## Table of band gaps for crystals that contain zinc

The following entries cover 15 crystals that contain zinc. Their band gaps are calculated values, obtained with PBE in GPAW with local orbitals. All structures used here had first been relaxed with PBEsol. The column of mean atomic mass is fixed by the formula of each crystal and is not a computed result.

| crystal | structure | mean atomic mass (u) | band gap (eV) |
|---|---|---|---|
| Zn3Pt2 | P6_3/mmc | 117.26 | 0.00 |
| Zn3As2 | Pn-3m | 69.20 | 0.00 |
| ZnIn2 | I4/mcm | 98.34 | 0.00 |
| CaZn2As2 | P-3m1 | 64.14 | 0.53 |
| Zn3TeN4 | Pmn2_1 | 47.47 | 0.54 |
| MgZnHgTe3 | Imm2 | 112.18 | 0.77 |
| ScZn2Se3F | P-6m2 | 61.66 | 1.00 |
| Zn2TeSe | P-4m2 | 84.33 | 1.07 |
| Zn6WTeN8 | Pm | 50.99 | 1.26 |
| Zn2SeS | R3m | 60.45 | 1.56 |
| Zn4SeS3 | P3m1 | 54.58 | 1.68 |
| ZnS | P6_3mc | 48.72 | 2.25 |
| ZnS | wurtzite | 48.72 | 2.28 |
| MgZnGeSnO6 | R3 | 37.70 | 2.31 |
| MgZnSi2N4 | Pc | 25.24 | 3.55 |

The 3 crystals that contain magnesium have a mean band gap of 2.21 eV, against 1.01 eV for the others. As a rule, though not without exceptions, the crystals whose band gap is larger have the lower mean atomic mass. The tendency does not hold for Zn2SeS and Zn3TeN4. With a band gap of 1.56 eV, Zn2SeS exceeds Zn3TeN4 (0.54 eV), while its mean atomic mass of 60.45 u is higher than the 47.47 u of Zn3TeN4.